## Point defects in crystals that contain zinc and their change in volume per atom and distance to the site's neighbours

The change in volume per atom and distance to the site's neighbours given below for 11 point defects in crystals that contain zinc were obtained from PET-OMAD-S+D3(BJ) calculations performed with UPET.

```
crystal         crystal structure                                        defect  change in volume (%)  mean distance to neighbours (Å)
Zn4Cd8Te4Se5S3                 P1                                      6.25% Au                  -1.1                            2.654
ZnCd3Se4                    P-43m                    In-doped, cell of 32 atoms                   2.0                            2.596
MgZnCdTe3                  P6_3mc                    Se-doped, cell of 36 atoms                  -1.2                            2.565
CdZnS2                      P-4m2                                        25% In                   1.6                            2.522
Cu2ZnSnS4                   I-42m                    In-doped, cell of 32 atoms                   2.1                            2.473
Zn3Cd2Se4S                    R3m                    Mg-doped, cell of 40 atoms                  -0.5                            2.446
ZnS                         I-4m2  25% P, −1% biaxial strain in the (001) plane                   0.7                            2.286
MgZnO2                        R3m                    La-doped, cell of 32 atoms                   4.6                            2.270
ZnCu2GeS4                  Pmn2_1                    Si-doped, cell of 32 atoms                  -0.9                            2.145
MgZn3Cd2O6                     C2                                        25% Sb                   1.1                            2.123
ZnGaNO                     Pca2_1                    Ge-doped, cell of 32 atoms                   0.2                            1.854
```

The data do not reveal any clear connection between the distance to the site's neighbours and the change in volume per atom. Zn4Cd8Te4Se5S3 with 6.25% Au shows the largest distance to the site's neighbours of all entries, 2.654 Å. At the other end of the range lies Ge-doped ZnGaNO, with 1.854 Å.

The mean distance to the site's neighbours is 2.082 Å for the 3 crystals that contain oxygen and 2.461 Å for those that do not. ZnS with 25% P (2.286 Å) and La-doped MgZnO2 (2.270 Å) differ little in distance to the site's neighbours. Their changes in volume per atom, 0.7 % and 4.6 %, are however clearly distinct.